**Point defects in crystals that contain silicon: maximum shift of a host atom, gap between filled and empty levels, defect formation energy and outward shift of the neighbours**

Here are 8 point defects in crystals that contain silicon. The maximum shift of a host atom, gap between filled and empty levels, defect formation energy and outward shift of the neighbours in each row come from PBEsol calculations run in VASP 6.6.1.

| crystal | crystal structure | defect | max. shift of a host atom (Å) | gap between filled and empty levels (eV) | defect formation energy (eV) | mean outward shift of neighbours (Å) |
|---|---|---|---|---|---|---|
| Si4SnC5 | P3m1 | Si vacancy (site 2 of 4), cell of 39 atoms | 0.308 | 0.02 | 6.95 | 0.26 |
| TiSi2C3 | P3m1 | Si vacancy (site 2 of 4), cell of 47 atoms | 0.493 | 0.34 | 6.85 | 0.42 |
| MgSiO3 | Pnma | O vacancy (3-fold site), cell of 39 atoms | 0.116 | 2.81 | 6.53 | −0.03 |
| Si5GeN8 | I-4 | N vacancy (next to 3 Si), cell of 27 atoms | 0.189 | 0.00 | 5.28 | −0.06 |
| Mg2SiGeO6 | R3 | O vacancy (site 1 of 2), cell of 39 atoms | 0.391 | 3.38 | 5.16 | −0.01 |
| SiC | Imm2 | C vacancy, −3% biaxial strain in the (110) plane, cell of 31 atoms | 0.139 | 0.00 | 4.06 | −0.06 |
| TiSi4C5 | Cm | C-on-Si antisite (site 4 of 4), cell of 30 atoms | 0.260 | 1.23 | 3.75 | −0.24 |
| TiSiC2 | P3m1 | C vacancy (next to 1 Si and 3 Ti), cell of 35 atoms | 0.206 | 0.00 | 0.96 | −0.14 |

The outward shift of the neighbours ranges from −0.24 Å for the C-on-Si antisite in TiSi4C5 up to 0.42 Å for the Si vacancy in TiSi2C3. Crystals with a higher defect formation energy mostly have a larger outward shift of the neighbours too. The Si vacancy in TiSi2C3 and the Si vacancy in Si4SnC5 are one counterexample. The defect formation energy of the Si vacancy in Si4SnC5 (6.95 eV) is higher than that of the Si vacancy in TiSi2C3 (6.85 eV), but the outward shift of the neighbours of the Si vacancy in Si4SnC5 (0.26 Å) is smaller than that of the Si vacancy in TiSi2C3 (0.42 Å).